## Computed shear modulus, Debye temperature, formation energy and maximum zone-centre phonon frequency without LO shift of crystals of space group Pmmm that contain tungsten

For 8 crystals of space group Pmmm that contain tungsten, the shear modulus, Debye temperature, formation energy and maximum zone-centre phonon frequency without LO shift given below were computed with UPET 0.3.1 at the PET-OMat-S level.

| crystal | shear modulus (GPa) | elastic Debye temperature (K) | formation energy (eV/atom) | max. phonon at Γ, no LO shift (cm⁻¹) |
|---|---|---|---|---|
| NbV2WSi8 | 128.06 | 629.2 | -0.392 | 411 |
| AlIrWMo | 95.28 | 355.8 | -0.269 | 332 |
| Ru3W | 143.50 | 436.3 | 0.072 | 197 |
| TiAlCoW | 59.72 | 350.3 | -0.156 | 388 |
| PtIrWMo | 156.38 | 392.0 | -0.278 | 180 |
| NbW2Mo | 102.14 | 353.9 | -0.062 | 269 |
| W2SiGe | 57.77 | 288.0 | 0.354 | 318 |
| CoPdPtW | 104.86 | 353.2 | 0.029 | 203 |

A higher Debye temperature is, for the most part, accompanied by a higher shear modulus. A counterexample is given by NbV2WSi8 and PtIrWMo. With a Debye temperature of 629.2 K, NbV2WSi8 exceeds PtIrWMo (392.0 K) in this respect, but its shear modulus, 128.06 GPa, is lower than the 156.38 GPa found for PtIrWMo. Another deviation is found for AlIrWMo relative to CoPdPtW. Despite a higher Debye temperature (355.8 K versus 353.2 K), AlIrWMo has a shear modulus of 95.28 GPa, which is lower than the 104.86 GPa obtained for CoPdPtW.